Each row of the table below is one of 9 point defects in crystals that contain iron. The columns give the density of states near the Fermi level and maximum atomic spin moment, which we calculated with r2SCAN in VASP.

```
crystal    crystal structure                                       defect  DOS within 0.4 eV of the Fermi level (states/eV per atom)  max. spin moment of an atom (μB)
Fe7Pt                  Im-3m             N interstitial, cell of 33 atoms                                                       0.51                               2.9
GaFe3               P6_3/mmc     far pair of Ni dopants, cell of 24 atoms                                                       0.60                               2.7
BaFeO3              P6_3/mmc                   Ru-doped, cell of 30 atoms                                                       0.22                               3.9
Al3Fe2                I4/mmm          Al-on-Fe antisite, cell of 25 atoms                                                       0.46                               0.7
FePd3             Cu3Au type                   Zn-doped, cell of 32 atoms                                                       0.73                               3.5
FeNi3             Cu3Au type                   Na-doped, cell of 32 atoms                                                       0.60                               3.2
Fe                       fcc  middle pair of Al dopants, cell of 27 atoms                                                       0.70                               2.8
BaFe2As2              I4/mmm          Fe-on-As antisite, cell of 25 atoms                                                       0.68                               2.9
FeCo2NiB4               Amm2             N interstitial, cell of 25 atoms                                                       0.40                               1.6
```

We also compared the density of states near the Fermi level with the maximum atomic spin moment, but in this table the two showed no clear relation. Looking down the maximum atomic spin moment column, we found the largest value for Ru-doped BaFeO3 (3.9 μB) and the smallest for the Al-on-Fe antisite in Al3Fe2 (0.7 μB).